## Effective electron mass and mean nearest-neighbour distance across crystals of space group Fm-3m

For each of 11 crystals of space group Fm-3m, the table shows the effective electron mass and mean nearest-neighbour distance. These are calculated values (PBE, Quantum ESPRESSO 7.5).

| crystal | electron mass (mₑ) | mean nearest-neighbour distance (Å) |
|---|---|---|
| Ag2SiF6 | 0.5 | 1.959 |
| HfZnF6 | 0.6 | 2.015 |
| Ba2SbPO6 | 0.4 | 2.052 |
| Sr2HfGeO6 | 0.4 | 2.115 |
| KTi2BiO6 | 0.3 | 2.123 |
| Ba2LaFeO6 | 1.0 | 2.154 |
| KPb2IO6 | 0.4 | 2.180 |
| Ba2ZrSnO6 | 0.5 | 2.273 |
| Cs2KScH6 | 0.8 | 2.343 |
| Cs2TeCl6 | 0.7 | 2.860 |
| Cs3Sb | 0.1 | 4.039 |

In this set, the effective electron mass and the mean nearest-neighbour distance seem to vary independently of each other. The range of mean nearest-neighbour distance runs from 1.959 Å for Ag2SiF6 up to 4.039 Å for Cs3Sb.